Calculated density of states near the Fermi level, work function, surface energy and band gap of films with (11-20) faces that contain boron

For 9 films with (11-20) faces that contain boron, we collect here the density of states near the Fermi level, work function, surface energy and band gap as obtained from PBEsol calculations carried out in VASP.

```
crystal	crystal structure	film	DOS within 0.2 eV of the Fermi level (states/eV per atom)	work function (eV)	surface energy (J/m²)	band gap (eV)
TaB2(11-20)	P6/mmm	4.6 Å	0.32	5.2	2.9	0.0
NbMoB4(11-20)	P6/mmm	6.2 Å	0.26	5.0	2.6	0.0
InBAsN(11-20)	R3m	5.2 Å	0.13	4.8	0.9	0.0
TiB2(11-20)	P6/mmm	9.1 Å	0.46	4.6	4.4	0.0
VReB4(11-20)	P-6m2	8.6 Å	0.44	4.6	3.7	0.0
HfB2(11-20)	P6/mmm	9.4 Å	0.48	4.4	4.0	0.0
GaBSbN(11-20)	P3m1	8.6 Å	0.10	4.3	0.2	0.0
MgBC(11-20)	P-6m2	7.1 Å	0.20	3.4	1.8	0.0
YB2(11-20)	P6/mmm	6.5 Å	0.58	2.8	2.3	0.0
```

The surface energy ranges from 0.2 J/m² for GaBSbN(11-20) to 4.4 J/m² for TiB2(11-20). Crystals with a higher density of states near the Fermi level tend to have a higher surface energy as well. Among the departures from this tendency is YB2(11-20). Its density of states near the Fermi level of 0.58 states/eV per atom exceeds the 0.44 states/eV per atom of VReB4(11-20), whereas its surface energy (2.3 J/m²) is lower than the 3.7 J/m² found for VReB4(11-20).